### Distance to the site's neighbours, maximum gap near the Fermi level and change in volume per atom of point defects in crystals that contain indium: calculated values

The table lists the distance to the site's neighbours, maximum gap near the Fermi level and change in volume per atom of 10 point defects in crystals that contain indium. I calculated all values with r2SCAN+D3(BJ) in the unnamed code.

\begin{tabular}{lrrrrr}
\hline
crystal & crystal structure & defect & mean distance to neighbours (Å) & max. gap near the Fermi level (eV) & change in volume (\%) \\
\hline
InAs & zinc blende & B-doped, cell of 32 atoms & 2.16 & 0.201 & -4.2 \\
Sc2GaIn2N5 & Cm & S-doped, cell of 30 atoms & 2.49 & 1.979 & 5.2 \\
In8TeSe6S & Cm & 6.25\% Zn & 2.52 & 0.588 & -2.0 \\
GaInO3 & P6\_3/mmc & Al-doped, cell of 40 atoms & 1.98 & 2.356 & -2.3 \\
MgInAg2F7 & Imma & Tl-doped, cell of 44 atoms & 2.17 & 1.435 & 0.7 \\
In2Ag2Se3S & C2 & O-doped, cell of 32 atoms & 2.22 & 0.487 & -3.1 \\
In2SeS & R3m & Sb-doped, cell of 32 atoms & 2.74 & 0.550 & 2.0 \\
In3CuP2Te2 & P-4m2 & Ge-doped, cell of 32 atoms & 2.57 & 0.430 & 0.6 \\
Ga3InTeS3 & P3m1 & Pb-doped, cell of 32 atoms & 2.94 & 0.395 & 2.0 \\
InSe & P-6m2 & Te-doped, cell of 32 atoms & 2.80 & 0.822 & 1.5 \\
\hline
\end{tabular}

Of the crystals in the table, S-doped Sc2GaIn2N5 has the largest change in volume per atom, at 5.2 %, and B-doped InAs has the smallest change in volume per atom, at -4.2 %. Crystals with a larger change in volume per atom mostly have a larger distance to the site's neighbours as well. S-doped Sc2GaIn2N5 does not follow this: its change in volume per atom is larger than that of Te-doped InSe (5.2 % against 1.5 %), yet its distance to the site's neighbours is smaller (2.49 Å against 2.80 Å).